**Table of bulk modulus, shear modulus and minimum optical phonon frequency for crystals of space group C2/m**

We ran PET-OMat-S calculations in UPET on 13 crystals of space group C2/m, and the table shows the resulting bulk modulus, shear modulus and minimum optical phonon frequency.

```
crystal     bulk modulus (GPa)  shear modulus (GPa)  min. optical phonon at Γ (cm⁻¹)
LiNiAgTe2                   40                11.09                             -143
Sn6Te3Se2S                  45                19.84                              -47
ZnGa4Ni                     71                24.16                               53
Co7Rh                      165                88.09                              103
TiTa2NbO8                  207                88.42                              -77
TiAl6Mo                    121                88.72                              166
Na2TaNbN4                  129                89.50                             -193
HfIrRu2O8                  231                89.60                               76
ScAl2In2N5                 191               115.15                             -213
Hf2Ti5N7                   255               141.49                              118
W3MoSi8                    212               158.81                              137
Ta3NbC4                    309               174.81                               84
FeReB8                     269               187.71                              174
```

The shear modulus and the bulk modulus broadly move together here, with a higher shear modulus typically paired with a higher bulk modulus. One exception to this is TiAl6Mo, which has a higher shear modulus than Co7Rh (88.72 GPa against 88.09 GPa), yet its bulk modulus of 121 GPa is lower than the 165 GPa of Co7Rh. A further exception is found in Na2TaNbN4 and TiTa2NbO8, where Na2TaNbN4 has the higher shear modulus of the two (89.50 GPa versus 88.42 GPa) while its bulk modulus (129 GPa) is lower than that of TiTa2NbO8 (207 GPa). Of all the crystals in the table, FeReB8 has the highest shear modulus at 187.71 GPa, while LiNiAgTe2 has the lowest at 11.09 GPa. A similar shear modulus does not guarantee a similar bulk modulus, as TiAl6Mo and HfIrRu2O8 show. Their shear modulus values are 88.72 GPa and 89.60 GPa, but their bulk modulus values are 121 GPa and 231 GPa. Any row of the table that contains a negative frequency marks an imaginary mode, and a structure with such a mode is not stable in the arrangement shown.